### Mean nearest-neighbour distance, formation energy and density across a set of crystals that contain indium

For 15 crystals that contain indium, we calculated the mean nearest-neighbour distance, formation energy and density with optB88-vdW, running CP2K. Here is what came out. The mean atomic mass needs no calculation, since the formula fixes it.

| crystal | structure | mean atomic mass (u) | mean nearest-neighbour distance (Å) | formation energy (eV/atom) | density (g/cm³) |
|---|---|---|---|---|---|
| InTl2Bi3 | P4/mmm | 191.75 | 3.41 | 0.06 | 9.7 |
| InAu2Bi3 | P4/mmm | 189.28 | 3.23 | 0.11 | 11.5 |
| InAuPd2Sn | P3m1 | 128.67 | 2.73 | -0.28 | 10.5 |
| In4SbAs3 | Cm | 100.73 | 2.71 | -0.18 | 5.3 |
| La6AlInN2 | Fm-3m | 100.33 | 2.79 | -0.90 | 6.1 |
| In2TeS | Ima2 | 97.32 | 2.86 | -0.42 | 5.3 |
| In5CuSe8 | F-43m | 90.67 | 2.64 | -0.49 | 5.6 |
| Al3Ga2InSb6 | P3m1 | 88.81 | 2.72 | -0.19 | 4.7 |
| Al3GaIn2Sb5As | Cm | 88.67 | 2.66 | -0.23 | 4.7 |
| GaInSeS | R3m | 73.89 | 2.54 | -0.61 | 4.7 |
| InCuBrCl | Amm2 | 73.43 | 2.49 | -0.63 | 5.2 |
| GaInAg2S4 | I-4 | 66.07 | 2.41 | -0.60 | 4.6 |
| ZnIn4SiN6 | Cm | 53.07 | 1.96 | -0.30 | 6.2 |
| YSc2InN4 | I-4m2 | 43.71 | 2.26 | -1.55 | 5.7 |
| InB3N4 | Imm2 | 25.41 | 1.53 | -0.19 | 3.6 |

- None of the other crystals reaches the mean nearest-neighbour distance of InTl2Bi3, which is 3.41 Å, and none goes below that of InB3N4, which is 1.53 Å.
- As a rough rule here, the higher the mean atomic mass, the larger the mean nearest-neighbour distance.
- The trend does not hold for InAuPd2Sn compared with In2TeS. With 128.67 u against 97.32 u, InAuPd2Sn has the higher mean atomic mass, but its mean nearest-neighbour distance of 2.73 Å is smaller than that of In2TeS, which is 2.86 Å.